Crystals of space group F-43m that contain germanium: band gap and bulk modulus

Here are 6 crystals of space group F-43m that contain germanium. For each one the table gives the band gap and bulk modulus. These are calculated values, from HSE06 runs in the unnamed plane-wave code.

| crystal | band gap (eV) | bulk modulus (GPa) |
|---|---|---|
| MnCoIrGe | 0.0 | 181.64 |
| FeCoRuGe | 0.0 | 210.43 |
| MnCoRhGe | 0.0 | 161.10 |
| HfMnIrGe | 1.1 | 220.80 |
| TiMnIrGe | 1.2 | 243.74 |
| ZrMnIrGe | 1.5 | 213.92 |

Down one group the band gap follows no single direction: TiMnIrGe 1.2 eV, ZrMnIrGe 1.5 eV, HfMnIrGe 1.1 eV. Here bulk modulus and band gap mostly rise together. A higher bulk modulus usually comes with a larger band gap.

Compare HfMnIrGe and ZrMnIrGe. HfMnIrGe has the higher bulk modulus, 220.80 GPa against 213.92 GPa. But its band gap, 1.1 eV, is smaller than the 1.5 eV of ZrMnIrGe. Split the table in two. The 3 crystals that contain cobalt have a mean band gap of 0.0 eV. The others have a mean of 1.3 eV.